# Calculated minimum optical phonon frequency, maximum zone-centre phonon frequency without LO shift, lattice parameter a and density of crystals of space group Pmm2 that contain nitrogen

Calculated values of minimum optical phonon frequency, maximum zone-centre phonon frequency without LO shift, lattice parameter a and density are given below for 15 crystals of space group Pmm2 that contain nitrogen. All calculations used MACE-MPA-0 and were run in MACE.

| crystal | min. optical phonon at Γ (cm⁻¹) | max. phonon at Γ, no LO shift (cm⁻¹) | a (Å) | density (g/cm³) |
|---|---|---|---|---|
| Ta2WMoN4 | 85.4 | 559.16 | 2.8553 | 13.951 |
| WMoN2 | 152.1 | 630.87 | 2.8180 | 12.956 |
| HfTa3Cr2N6 | −53.3 | 538.70 | 3.0957 | 12.149 |
| TaNbN2 | 157.7 | 581.66 | 2.8597 | 11.492 |
| V2W2CN3 | 99.7 | 582.00 | 2.7779 | 11.410 |
| HfNb2VN4 | 99.8 | 573.66 | 3.0242 | 9.312 |
| In5BN6 | −512.6 | 935.57 | 3.4252 | 6.537 |
| TiNbCN | 129.9 | 531.12 | 2.7915 | 6.372 |
| YSc6InN8 | 90.1 | 599.13 | 3.2488 | 5.019 |
| YSc6GaN8 | −119.2 | 614.93 | 3.2134 | 4.777 |
| Sc3Al2GaN6 | −69.6 | 673.48 | 3.0551 | 4.620 |
| Sc6AlGaN8 | −88.2 | 644.42 | 3.1366 | 4.554 |
| YSc6AlN8 | −197.9 | 641.04 | 3.1911 | 4.453 |
| Al3Ga3As5N | 49.5 | 384.53 | 3.8958 | 4.405 |
| AlGaPN | 143.0 | 497.83 | 3.4464 | 3.833 |

Ta2WMoN4 shows the highest density in the table, at 13.951 g/cm³, whilst AlGaPN shows the lowest, at 3.833 g/cm³. Broadly, lattice parameter a and density move in opposite directions: where the lattice parameter a is larger, the density is usually lower. HfTa3Cr2N6 and TiNbCN are an exception: the lattice parameter a of HfTa3Cr2N6 is larger (3.0957 Å against 2.7915 Å), but its density of 12.149 g/cm³ is higher than that of TiNbCN (6.372 g/cm³). Splitting the table, the 3 crystals that contain tungsten give a mean density of 12.772 g/cm³ and the others 6.460 g/cm³. A negative figure in the phonon frequency column marks an imaginary frequency. It follows that the structure is not stable in its present form.